We calculated the degrees of spin polarisation near the Fermi level of 10 crystals that contain vanadium. The method was r2SCAN+rVV10. The calculations ran in VASP. The mean atomic mass was not calculated. It is taken from the formula.

| crystal | structure | mean atomic mass (u) | degree of spin polarisation (%) |
|---|---|---|---|
| VPb3 | Pm-3n | 168.1 | 7.23 |
| TiNbVN3 | Imm2 | 39.0 | 19.21 |
| VCrSe2S2 | P3m1 | 54.2 | 41.39 |
| VTeF2 | P4/mmm | 54.1 | 54.33 |
| VS2 | P6_3/mmc | 38.4 | 57.24 |
| ZrVSe4 | P2/m | 76.3 | 65.12 |
| VPtS4 | P2/m | 62.4 | 67.40 |
| VPtSe2S2 | P-3m1 | 78.0 | 72.51 |
| VTe2 | CdI2 type | 102.0 | 73.80 |
| VSnS4 | C2/m | 49.6 | 88.11 |

In this table the degree of spin polarisation near the Fermi level and the mean atomic mass show no clear relation. VSnS4 has the highest degree of spin polarisation near the Fermi level, with 88.11 %. VPb3 has the lowest, with 7.23 %.